Table of distance to the site's neighbours and maximum atomic spin moment for point defects in crystals that contain magnesium

Using VASP with PBEsol, we computed the distance to the site's neighbours and maximum atomic spin moment of 12 point defects in crystals that contain magnesium. The results are listed in the table.

```
crystal,crystal structure,defect,mean distance to neighbours (Å),max. spin moment of an atom (μB)
MgCdS2O8,Amm2,12.5% N,1.5708,0.515
Mg2GeSnO6,R3,"In-doped, cell of 40 atoms",2.1659,0.084
Mg2SeS,P-4m2,"P-doped, cell of 32 atoms",2.5188,0.267
MgZnO2,Pm,"N-doped, cell of 24 atoms",2.1132,0.344
Mg2SiSnN4,I-4,"Cu-doped, cell of 32 atoms",2.0409,0.454
Mg2Zn3O5,Cm,16.7% Au,2.2405,0.298
Mg2SiGeN4,Pc,"C-doped, cell of 32 atoms",1.9997,0.338
Mg4Zn3O7,R-3m,11.1% Au,2.3397,0.434
Mg3Te2Se,I-4m2,16.7% Mn,2.6072,4.205
MgCd2S3,P3m1,"P-doped, cell of 24 atoms",2.5167,0.249
Na4MgAu,I422,"Mn-doped, cell of 24 atoms",2.6248,4.040
MgZn4BeSe6,P3m1,"Sb-doped, cell of 36 atoms",2.8155,0.238
```

I looked for a link between distance to the site's neighbours and maximum atomic spin moment but found none that was clear in these data. The maximum atomic spin moment ranged from 0.084 μB for In-doped Mg2GeSnO6 to 4.205 μB for Mg3Te2Se with 16.7% Mn.